### Comparing lattice parameter c, Young's modulus, bulk modulus and mean nearest-neighbour distance across crystals of space group Pbcn

The table below lists the lattice parameter c, Young's modulus, bulk modulus and mean nearest-neighbour distance of 11 crystals of space group Pbcn, and every value in it was calculated with MACE-MPA-0 in MACE.

| crystal | c (Å) | Young's modulus (GPa) | bulk modulus (GPa) | mean nearest-neighbour distance (Å) |
|---|---|---|---|---|
| ZnTe2O5 | 6.0950 | 64.99 | 60.51 | 1.940 |
| Y2S3 | 7.1780 | 66.69 | 70.83 | 2.712 |
| Y2O3 | 5.9303 | 164.29 | 142.56 | 2.249 |
| In2O3 | 5.6942 | 175.56 | 156.10 | 2.169 |
| YTaO4 | 5.2094 | 204.38 | 169.06 | 1.999 |
| Sc2O3 | 5.5233 | 225.25 | 171.37 | 2.080 |
| SnO2 | 5.2879 | 213.58 | 175.89 | 2.063 |
| ScTaO4 | 5.0474 | 264.53 | 193.63 | 1.982 |
| Ga2O3 | 5.1689 | 241.71 | 201.22 | 1.960 |
| NbAlO4 | 4.8219 | 239.17 | 208.03 | 1.905 |
| Al2O3 | 4.9722 | 367.06 | 236.42 | 1.874 |

As a rule of thumb for this table, a higher Young's modulus mostly comes with a higher bulk modulus, even if not every pair of crystals follows it. The comparison of ScTaO4 with NbAlO4 goes against the trend. Although ScTaO4 has the higher Young's modulus of the two, 264.53 GPa rather than 239.17 GPa, its bulk modulus is lower: 193.63 GPa against 208.03 GPa. Of all the crystals listed, Al2O3 has the highest Young's modulus (367.06 GPa) and ZnTe2O5 the lowest (64.99 GPa). It can also help to split the table into groups. The 3 crystals that contain yttrium have a mean Young's modulus of 145.12 GPa, while the rest have a mean of 223.98 GPa. The series Al2O3 367.06 GPa, Ga2O3 241.71 GPa, In2O3 175.56 GPa, in which a single element moves down its group, shows a Young's modulus that decreases step by step.